Films that contain silicon: work function and density of states near the Fermi level

Here, 12 films that contain silicon are listed with their work function and density of states near the Fermi level. Each value was computed with r2SCAN+rVV10 in VASP 6.6.1. Before these calculations, all structures were relaxed with r2SCAN.

| crystal | crystal structure | film | work function (eV) | DOS within 0.2 eV of the Fermi level (states/eV per atom) |
|---|---|---|---|---|
| NiPdSi2(110) | Pmm2 | 9.1 Å | 4.8 | 0.24 |
| FeSi(110) | CsCl type | 13.5 Å | 5.0 | 0.28 |
| NiIrSiGe(110) | Pmm2 | 9.1 Å | 4.9 | 0.34 |
| FeSi2(110) | fluorite | 3.8 Å | 4.8 | 0.42 |
| TaSiAs(100) | P4/nmm | 8.7 Å | 4.7 | 0.44 |
| ZrTiSi3Ge(100) | C2 | 8.7 Å | 4.1 | 0.45 |
| HfSi(100) | Pnma | 10.2 Å | 2.8 | 0.50 |
| VWSi4(010) | Cmmm | 11.7 Å | 4.5 | 0.54 |
| TiPdSi2(010) | P2_1/m | 7.0 Å | 4.6 | 0.56 |
| WSi2(110) | I4/mmm | 6.8 Å | 4.4 | 0.69 |
| NbSi2(0001) | P6_222 | 8.8 Å | 4.1 | 0.72 |
| TiSi(010) | Cmmm | 8.3 Å | 3.6 | 0.75 |

FeSi(110) has a work function of 5.0 eV. This is the largest work function in the table. HfSi(100) has the smallest work function, at 2.8 eV. Most crystals with a larger work function show a lower density of states near the Fermi level. This does not have to hold for every pair. The trend does not hold for TiPdSi2(010) and ZrTiSi3Ge(100). TiPdSi2(010) has a work function of 4.6 eV, while ZrTiSi3Ge(100) has 4.1 eV. However, TiPdSi2(010) has a density of states near the Fermi level of 0.56 states/eV per atom, which is higher than the 0.45 states/eV per atom of ZrTiSi3Ge(100).